## Crystals that contain zinc: band gap and mean nearest-neighbour distance

What follows is a table of 9 crystals that contain zinc, each given with its band gap and mean nearest-neighbour distance. None of these figures was measured: they come from calculations with PBE, carried out in Quantum ESPRESSO 7.5.

| crystal | structure | band gap (eV) | mean nearest-neighbour distance (Å) |
|---|---|---|---|
| MgZr2ZnO6 | R3 | 4.241 | 2.04 |
| ZnSiO3 | R32 | 3.126 | 1.85 |
| BaZnO2 | P3_121 | 2.337 | 2.13 |
| ZnSiCl6 | R-3 | 2.186 | 2.28 |
| ZnGeO3 | R-3 | 2.144 | 1.92 |
| MgZn2O3 | Ama2 | 1.622 | 1.99 |
| ZnCd3Se2S2 | Fmm2 | 0.787 | 2.48 |
| Zn2Ag3 | R-3m | 0.000 | 2.79 |
| ZnAg3 | Cu3Au type | 0.000 | 2.89 |

Those 5 crystals that contain oxygen average 2.694 eV in band gap, while the remaining ones average 0.743 eV. Where the band gap is larger, the mean nearest-neighbour distance is generally smaller. The trend fails for MgZr2ZnO6 against ZnGeO3: MgZr2ZnO6 leads in band gap (4.241 eV against 2.144 eV), but its mean nearest-neighbour distance is larger (2.04 Å against 1.92 Å). One more counterexample is found in BaZnO2 and MgZn2O3. Even though BaZnO2 has the larger band gap of the two (2.337 eV versus 1.622 eV), the mean nearest-neighbour distance of BaZnO2 is larger, at 2.13 Å compared with 1.99 Å.